Films that contain oxygen, with calculated electron affinity and minimum direct gap

Listed below are 17 films that contain oxygen. For each, the electron affinity and minimum direct gap were calculated with PBEsol, using the unnamed code.

| crystal | crystal structure | film | electron affinity (eV) | minimum direct gap (eV) |
|---|---|---|---|---|
| In2Ge2O7(110) | C2/m | 10.5 Å | 5.74 | 1.9 |
| BaRu2O6(11-20) | P-31m | 5.3 Å | 4.69 | 0.4 |
| LaTaO4(110) | Cmc2_1 | 3.8 Å | 1.72 | 4.3 |
| TaNbO5(010) | P2_1/m | 3.8 Å | 3.99 | 2.9 |
| In2O3(010) | Pbcn | 5.5 Å | 5.63 | 0.7 |
| NbGaO4(010) | Cmmm | 13.4 Å | 5.33 | 1.9 |
| Al2O3(11-20) | R3m | 9.0 Å | 3.37 | 3.5 |
| MgO(11-20) | P6_3/mmc | 7.0 Å | 2.30 | 3.0 |
| HfTiO4(100) | – | 12 Å, O at the surface | 3.75 | 3.5 |
| TiZnO3(0001) | R-3 | 9.2 Å | 3.30 | 3.3 |
| BiVO4(100) | P4/nbm | 5.6 Å | 5.11 | 2.4 |
| ZnGeO3(10-11) | R-3 | 8.2 Å | 5.45 | 1.8 |
| Cd2H2BrClO2(11-20) | P3m1 | 5.5 Å | 4.23 | 2.7 |
| NbAlO4(100) | P2_1 | 14.6 Å | 4.95 | 2.6 |
| SnO2(0001) | P3_121 | 10.4 Å | 5.60 | 1.8 |
| La2MgHfSeO5(11-20) | – | 11 Å, Se at the surface | 4.14 | 2.7 |
| Mg9Zn4Sn2O15(100) | – | 13 Å, Sn at the surface | 4.28 | 1.1 |

The largest value of the minimum direct gap is 4.3 eV, for LaTaO4(110). The smallest is 0.4 eV, for BaRu2O6(11-20). In most cases, the crystal with the larger electron affinity has the smaller minimum direct gap. Some pairs break this pattern. In2Ge2O7(110) and BaRu2O6(11-20) form an exception. The electron affinity of In2Ge2O7(110) is 5.74 eV, against 4.69 eV for BaRu2O6(11-20). The minimum direct gap of In2Ge2O7(110) is 1.9 eV, which is larger than the 0.4 eV of BaRu2O6(11-20).